## Mean nearest-neighbour distance, bulk modulus, transverse speed of sound and shear modulus for a set of crystals of space group I-4: calculated values

For 9 crystals of space group I-4, the mean nearest-neighbour distance, bulk modulus, transverse speed of sound and shear modulus were calculated with PET-MAD-S 1.6 using UPET. The results are collected in the following table.

```json
[
  {"crystal": "Si4Ge5Sn", "mean nearest-neighbour distance (Å)": 2.4255, "bulk modulus (GPa)": 72.0, "transverse speed of sound (km/s)": 3.128, "shear modulus (GPa)": 42.6},
  {"crystal": "Si4SnC5", "mean nearest-neighbour distance (Å)": 1.9177, "bulk modulus (GPa)": 193.7, "transverse speed of sound (km/s)": 6.112, "shear modulus (GPa)": 158.9},
  {"crystal": "Si4GeC5", "mean nearest-neighbour distance (Å)": 1.8957, "bulk modulus (GPa)": 199.9, "transverse speed of sound (km/s)": 6.689, "shear modulus (GPa)": 170.8},
  {"crystal": "MgCdSi2As4", "mean nearest-neighbour distance (Å)": 2.4315, "bulk modulus (GPa)": 61.7, "transverse speed of sound (km/s)": 2.743, "shear modulus (GPa)": 32.5},
  {"crystal": "AlGaCu2Te4", "mean nearest-neighbour distance (Å)": 2.5947, "bulk modulus (GPa)": 51.7, "transverse speed of sound (km/s)": 2.046, "shear modulus (GPa)": 23.5},
  {"crystal": "AlGaAg2S4", "mean nearest-neighbour distance (Å)": 2.3405, "bulk modulus (GPa)": 62.6, "transverse speed of sound (km/s)": 2.188, "shear modulus (GPa)": 20.4},
  {"crystal": "Li2ZnSiS4", "mean nearest-neighbour distance (Å)": 2.2361, "bulk modulus (GPa)": 46.9, "transverse speed of sound (km/s)": 2.997, "shear modulus (GPa)": 22.7},
  {"crystal": "Si4PbC5", "mean nearest-neighbour distance (Å)": 1.9258, "bulk modulus (GPa)": 196.5, "transverse speed of sound (km/s)": 5.224, "shear modulus (GPa)": 147.5},
  {"crystal": "Mg2GeSnP4", "mean nearest-neighbour distance (Å)": 2.4141, "bulk modulus (GPa)": 62.4, "transverse speed of sound (km/s)": 3.030, "shear modulus (GPa)": 29.3}
]
```

No crystal in the table exceeds the bulk modulus of Si4GeC5, which is 199.9 GPa, and none falls below that of Li2ZnSiS4, which is 46.9 GPa. Crystals with a higher transverse speed of sound tend to have a higher bulk modulus as well, although the relation is not strict. The tendency does not hold for Li2ZnSiS4 and AlGaAg2S4: with 2.997 km/s the transverse speed of sound of Li2ZnSiS4 is higher than the 2.188 km/s of AlGaAg2S4, while the bulk modulus of Li2ZnSiS4, 46.9 GPa, is lower than that of AlGaAg2S4, 62.6 GPa. For the 3 crystals that contain carbon, the bulk modulus averages 196.7 GPa. The corresponding figure for the other crystals is 59.5 GPa. The sequence Si4GeC5 199.9 GPa, Si4SnC5 193.7 GPa, Si4PbC5 196.5 GPa replaces one element by the next heavier member of its group. The bulk modulus neither rises nor falls consistently along it.